### Crystals that contain palladium: mean nearest-neighbour distance and elastic constant C44

This table gives 16 crystals that contain palladium with their mean nearest-neighbour distance and elastic constant C44, calculated in LAMMPS with EAM. Mean atomic mass is taken from the formula alone.

```
crystal,structure,mean atomic mass (u),mean nearest-neighbour distance (Å),C44 (GPa)
Ni2Pd,P6_3/mmc,74.6,2.458,3.48
Fe2NiPd,P3m1,69.2,2.549,35.10
Co2NiPd,R-3m,70.7,2.520,50.54
Au5Pd3,I4/mmm,163.0,2.834,53.09
Co3Pd2,R-3m,77.9,2.583,55.00
Fe3NiPdPt,P3m1,88.0,2.444,55.84
NiPd,I4_1/amd,82.6,2.638,70.45
CuPd3,I4/mmm,95.7,2.711,75.23
CuPd,CsCl type,85.0,2.608,80.21
Fe12PdPt3,I4/mmm,85.1,2.565,83.84
Fe2Pd9Pt,P4/mmm,105.4,2.704,85.67
CoNi2Pd,I-4m2,70.7,2.577,86.39
Fe2CoPd5,P4/mmm,87.8,2.664,88.34
Co2Ni2PdPt3,P4mm,115.9,2.600,91.10
FeNi4Pd2Pt,P4mm,87.3,2.509,93.72
Fe3Pd,Fm-3m,68.5,2.522,100.24
```

Fe3Pd has the highest elastic constant C44 at 100.24 GPa. Ni2Pd has the lowest elastic constant C44 at 3.48 GPa. Between mean atomic mass and elastic constant C44 the table shows no evident link.